### Formation energy, maximum zone-centre phonon frequency without LO shift and volume per atom across crystals that contain lead

The table lists the formation energy, maximum zone-centre phonon frequency without LO shift and volume per atom of 16 crystals that contain lead. All values were calculated with MACE-MPA-0 in MACE 0.3.16.

\begin{tabular}{lrrrr}
\hline
crystal & structure & formation energy (eV/atom) & max. phonon at Γ, no LO shift (cm⁻¹) & volume per atom (Å³) \\
\hline
CaHf2PbO6 & P4mm & -3.089 & 767 & 14.32 \\
HfAl2PbO6 & R32 & -2.692 & 750 & 10.87 \\
Ba2HfPbO6 & Fm-3m & -2.688 & 722 & 15.58 \\
MgAl2PbO6 & P4/mmm & -2.115 & 705 & 10.75 \\
NbPbO3 & cubic perovskite & -2.069 & 409 & 13.95 \\
ZrGa2PbO6 & R32 & -2.057 & 674 & 11.80 \\
HfRuPb2O6 & Fm-3m & -1.912 & 756 & 13.56 \\
SrRhPbO4 & I4mm & -1.551 & 556 & 14.39 \\
Ag2SnPbO4 & P-6m2 & -0.797 & 546 & 17.54 \\
Zn3PbTe2Se2 & Pm & -0.474 & 197 & 30.00 \\
CdPb4Te5 & C2/m & -0.402 & 106 & 33.95 \\
PbSb2Te4 & I-4m2 & -0.126 & 109 & 35.02 \\
ZnPdRuPb & P4mm & 0.028 & 147 & 16.91 \\
SiSnPb4 & P3m1 & 0.312 & 261 & 36.80 \\
PbPN3 & Amm2 & 0.356 & 954 & 15.25 \\
TiPb2C3 & P3m1 & 1.123 & 1067 & 15.98 \\
\hline
\end{tabular}

SiSnPb4 has the largest volume per atom in the table, at 36.80 Å³. MgAl2PbO6 has the smallest volume per atom, at 10.75 Å³. As a rule, a higher formation energy comes with a larger volume per atom here, with some exceptions. PbPN3 and Zn3PbTe2Se2 run the other way. The formation energy of PbPN3, at 0.356 eV/atom, is higher than the −0.474 eV/atom of Zn3PbTe2Se2, yet the volume per atom of PbPN3 is smaller, at 15.25 Å³ against 30.00 Å³. In the table, 3 crystals contain tellurium. Their mean volume per atom is 32.99 Å³, compared with 15.98 Å³ for the rest.